## Table of lattice parameter a, Fermi velocity, density and density of states near the Fermi level for crystals with the antifluorite structure that contain platinum

Here we compare 6 crystals with the antifluorite structure that contain platinum. For each one the table gives the lattice parameter a, Fermi velocity, density and density of states near the Fermi level. The values come from LDA calculations in SIESTA 5.4.2.

| crystal | a (Å) | mean Fermi velocity (×10⁵ m/s) | density (g/cm³) | DOS within 0.2 eV of the Fermi level (states/eV per atom) |
|---|---|---|---|---|
| Pt2Si | 5.65 | 5.1 | 15.4 | 0.57 |
| Pt2P | 5.66 | 4.0 | 15.4 | 0.92 |
| Al2Pt | 5.87 | 10.0 | 8.2 | 0.39 |
| Ga2Pt | 5.89 | 10.6 | 10.9 | 0.38 |
| Cd2Pt | 6.26 | 10.9 | 11.4 | 0.30 |
| In2Pt | 6.34 | 11.6 | 11.1 | 0.37 |

The lattice parameter a of In2Pt is 6.34 Å. This is the largest value here. The smallest value belongs to Pt2Si, at 5.65 Å. The table shows a trend. The lattice parameter a is usually larger in crystals whose Fermi velocity is higher. Pt2P has a Fermi velocity of 4.0 ×10⁵ m/s and a lattice parameter a of 5.66 Å. Pt2Si has a higher Fermi velocity, 5.1 ×10⁵ m/s. Its lattice parameter a, 5.65 Å, is nonetheless smaller. This pair goes against the trend.